Here we turn to 7 crystals of two elements. Their basal-plane phonon-limited resistivity at 300 K and density, as listed in the table, come from calculations with r2SCAN performed in the unnamed plane-wave code.

```
crystal,structure,basal-plane phonon-limited resistivity at 300 K (μΩ cm),density (g/cm³)
PtRu,P4/nmm,8,17.08
BaAu5,P6/mmm,46,13.96
NiRu,P4/nmm,10,10.98
InCu3,P6_3/mmc,6,9.17
Nb4Al3,P6/mmm,74,6.40
LiAg,WC type,6,5.86
Ti4Al3,P6/mmm,32,4.00
```

No clear relation between basal-plane phonon-limited resistivity at 300 K and density emerges from this table. No crystal in the table exceeds PtRu in density (17.08 g/cm³), and none falls below Ti4Al3 (4.00 g/cm³).